# Calculated mean nearest-neighbour distance and surface energy for films with (110) faces

This table holds calculated mean nearest-neighbour distance and surface energy for 12 films with (110) faces. The method is PBEsol, and the program is VASP 6.6.1.

| crystal | crystal structure | film | mean nearest-neighbour distance (Å) | surface energy (J/m²) |
|---|---|---|---|---|
| GeBiTe2(110) | P2/m | 9.2 Å | 2.888 | 0.24 |
| Fe2NiPt(110) | Pmmm | 4.2 Å | 2.440 | 2.19 |
| HfNbC2(110) | P4/mmm | 9.1 Å | 2.187 | 1.69 |
| Pd8Mo(110) | I4/mmm | 5.8 Å | 2.662 | 1.76 |
| Al7Cu(110) | Pmmm | 11.4 Å | 2.714 | 0.94 |
| LiInO2(110) | I4_1/amd | 7.7 Å | 2.039 | 1.52 |
| YPtSb(110) | half-Heusler | 11.5 Å | 2.753 | 1.32 |
| SnS(110) | Pnma | 3.8 Å | 2.603 | 0.30 |
| CsRbPt3S4(110) | Fmm2 | 5.5 Å | 2.495 | 0.80 |
| TiCoBi(110) | half-Heusler | 10.5 Å | 2.463 | 1.64 |
| CoAg2Sn(110) | F-43m | 9.0 Å | 2.667 | 0.99 |
| SrMgSe2(110) | P4/mmm | 11.8 Å | 2.791 | 0.24 |

Crystals with a larger mean nearest-neighbour distance mostly have a lower surface energy. Compare YPtSb(110) and SnS(110). The mean nearest-neighbour distance of YPtSb(110) is larger, 2.753 Å against 2.603 Å, but its surface energy is higher: 1.32 J/m² against 0.30 J/m².